**Density, formation energy and volume per atom of crystals of space group Pmc2_1 that contain oxygen**

For 7 crystals of space group Pmc2_1 that contain oxygen, the density, formation energy and volume per atom were calculated with MACE-MPA-0 using MACE and are given below.

\begin{tabular}{lrrr}
\hline
crystal & density (g/cm³) & formation energy (eV/atom) & volume per atom (Å³) \\
\hline
TaNbO5 & 4.8 & -2.81 & 17.6 \\
CdTiO3 & 6.1 & -2.38 & 11.4 \\
MgZnO2 & 4.1 & -2.18 & 12.2 \\
CaAlNO & 3.0 & -2.09 & 13.6 \\
BaPbS2O8 & 5.0 & -2.02 & 14.9 \\
ZnCdGeO4 & 6.7 & -1.51 & 11.2 \\
HgSiH2O4 & 6.5 & -1.43 & 9.5 \\
\hline
\end{tabular}

The density ranges from 3.0 g/cm³ for CaAlNO to 6.7 g/cm³ for ZnCdGeO4. As a rule, crystals whose density is higher have a smaller volume per atom. The tendency is not followed by TaNbO5 and CaAlNO. Although the density of TaNbO5 is higher (4.8 g/cm³ against 3.0 g/cm³), its volume per atom is larger than that of CaAlNO (17.6 Å³ against 13.6 Å³). The higher density of TaNbO5 compared with CaAlNO, despite its larger volume per atom, is explained by the greater mean atomic mass of its atoms, 50.55 u against 24.27 u.